**Numerical experiment: density of states near the Fermi level and maximum atomic spin moment of films that contain aluminium**

The following table gives the density of states near the Fermi level and maximum atomic spin moment of 8 films that contain aluminium. The values are results of LDA calculations carried out in VASP. Before these calculations, all structures were relaxed with PBEsol.

```json
[
  {"crystal": "Al2CoRu(110)", "crystal structure": "P4/mmm", "film": "6.2 Å", "DOS within 0.2 eV of the Fermi level (states/eV per atom)": 1.06, "max. spin moment of an atom (μB)": 0.411},
  {"crystal": "MnAlCo2(110)", "crystal structure": "Heusler", "film": "9.9 Å", "DOS within 0.2 eV of the Fermi level (states/eV per atom)": 1.03, "max. spin moment of an atom (μB)": 2.820},
  {"crystal": "AlCoNiRu(110)", "crystal structure": "F-43m", "film": "8.1 Å", "DOS within 0.2 eV of the Fermi level (states/eV per atom)": 1.42, "max. spin moment of an atom (μB)": 1.224},
  {"crystal": "Al2CoAg(110)", "crystal structure": "P4/mmm", "film": "6.0 Å", "DOS within 0.2 eV of the Fermi level (states/eV per atom)": 0.77, "max. spin moment of an atom (μB)": 0.197},
  {"crystal": "AlCoPt(100)", "crystal structure": "I4mm", "film": "5.5 Å", "DOS within 0.2 eV of the Fermi level (states/eV per atom)": 1.06, "max. spin moment of an atom (μB)": 1.573},
  {"crystal": "VAl3(100)", "crystal structure": "I4/mmm", "film": "7.5 Å", "DOS within 0.2 eV of the Fermi level (states/eV per atom)": 0.78, "max. spin moment of an atom (μB)": 0.408},
  {"crystal": "AlCoCuW(110)", "crystal structure": "P4mm", "film": "7.9 Å", "DOS within 0.2 eV of the Fermi level (states/eV per atom)": 0.88, "max. spin moment of an atom (μB)": 0.393},
  {"crystal": "AlCoCu(110)", "crystal structure": "half-Heusler", "film": "3.9 Å", "DOS within 0.2 eV of the Fermi level (states/eV per atom)": 0.98, "max. spin moment of an atom (μB)": 0.585}
]
```

The largest maximum atomic spin moment belongs to MnAlCo2(110) (2.820 μB) and the smallest to Al2CoAg(110) (0.197 μB). The maximum atomic spin moment and the density of states near the Fermi level broadly go together: crystals whose maximum atomic spin moment is larger mostly have a higher density of states near the Fermi level. The tendency fails for MnAlCo2(110) relative to AlCoNiRu(110): the maximum atomic spin moment is larger for MnAlCo2(110) (2.820 μB, as against 1.224 μB), whereas the density of states near the Fermi level is lower (1.03 states/eV per atom, as against 1.42 states/eV per atom). Similar values of maximum atomic spin moment need not imply similar values of density of states near the Fermi level: Al2CoRu(110) and VAl3(100) have 0.411 μB and 0.408 μB, but 1.06 states/eV per atom and 0.78 states/eV per atom.